### Crystals of space group P3m1 and their calculated maximum zone-centre phonon frequency without LO shift and volume per atom

For 9 crystals of space group P3m1, the maximum zone-centre phonon frequency without LO shift and volume per atom were calculated with PET-MAD-S 1.6, using UPET 0.3.1, and the results are collected in the table.

```
crystal	max. phonon at Γ, no LO shift (cm⁻¹)	volume per atom (Å³)
Si7SnC8	923	11.061
Sc2Ga3BiN6	641	11.111
TiWN	565	12.012
Al2Ga3BiN6	783	12.301
Al3CuIrMo3	366	15.608
InAuPdSn	184	21.218
ZnCd2SeS2	305	24.439
Al2SbP	404	24.829
Zn2PbSeS2	312	24.951
```

- Of all crystals in the table, Zn2PbSeS2 has the largest volume per atom, at 24.951 Å³, and Si7SnC8 the smallest, at 11.061 Å³.
- Crystals with a higher maximum zone-centre phonon frequency without LO shift tend to have a smaller volume per atom.
- The tendency does not hold for Al2SbP compared with InAuPdSn. With 404 cm⁻¹ its maximum zone-centre phonon frequency without LO shift is higher than the 184 cm⁻¹ of InAuPdSn, while its volume per atom of 24.829 Å³ is larger than 21.218 Å³.
- The 3 crystals that contain nitrogen have a mean volume per atom of 11.808 Å³, the others one of 20.351 Å³.

It should be kept in mind that some of these crystals exist only on paper, and calculations like these do not show whether they can be made.